For 19 crystals of space group Cc, the minimum direct gap, mean nearest-neighbour distance and density were calculated with PBE using CP2K 2026.2, and the results are gathered in the following table. Unlike the other columns, the mean atomic mass is not calculated but simply follows from the formula of each crystal.

| crystal | minimum direct gap (eV) | mean atomic mass (u) | mean nearest-neighbour distance (Å) | density (g/cm³) |
|---|---|---|---|---|
| BiPO5 | 2.07 | 45.7 | 1.63 | 5.2 |
| SiGeN2O | 3.63 | 28.9 | 1.70 | 3.7 |
| TiSiN2O | 2.37 | 24.0 | 1.72 | 2.8 |
| Ge2SiN4 | 2.36 | 32.8 | 1.80 | 4.9 |
| Ga2CdO4 | 0.85 | 45.1 | 1.92 | 5.3 |
| Ga2PbO4 | 3.45 | 58.7 | 1.93 | 6.1 |
| NbSbO5 | 1.90 | 42.1 | 1.94 | 5.6 |
| Ga2BP3 | 1.60 | 40.5 | 2.12 | 3.9 |
| Au2SiS3 | 1.41 | 86.4 | 2.22 | 5.3 |
| Al2S3 | 2.78 | 30.0 | 2.23 | 2.2 |
| AlCuSeS | 1.10 | 50.4 | 2.33 | 4.1 |
| HfAu2S3 | 2.08 | 111.4 | 2.35 | 6.7 |
| AlGa2P3 | 1.84 | 43.2 | 2.38 | 3.4 |
| Zn4SnS6 | 1.29 | 52.1 | 2.39 | 3.8 |
| AlAgSeS | 1.41 | 61.5 | 2.39 | 4.4 |
| Au2PbS3 | 0.36 | 116.2 | 2.39 | 5.5 |
| Ga2Se3 | 0.95 | 75.3 | 2.43 | 4.8 |
| InHgAsS3 | 0.87 | 81.1 | 2.45 | 5.1 |
| ZnSnAsP | 0.18 | 72.5 | 2.47 | 4.8 |

As a rough tendency, rather than a strict rule, the mean nearest-neighbour distance is smaller for those crystals whose minimum direct gap is larger. AlGa2P3 runs against this tendency: its minimum direct gap of 1.84 eV is larger than that of Ga2CdO4 (0.85 eV), yet its mean nearest-neighbour distance, 2.38 Å, is larger than the 1.92 Å found for Ga2CdO4. A further exception is found for Ga2PbO4 and BiPO5. Of the two, Ga2PbO4 has the larger minimum direct gap (3.45 eV against 2.07 eV), yet its mean nearest-neighbour distance of 1.93 Å is larger than the 1.63 Å of BiPO5. A close match in minimum direct gap does not guarantee a similar mean nearest-neighbour distance: BiPO5 and HfAu2S3, with 2.07 eV and 2.08 eV, have a mean nearest-neighbour distance of 1.63 Å and 2.35 Å respectively.

Measured volumes are, as a rule, slightly smaller than those from PBE, and measured densities accordingly slightly higher.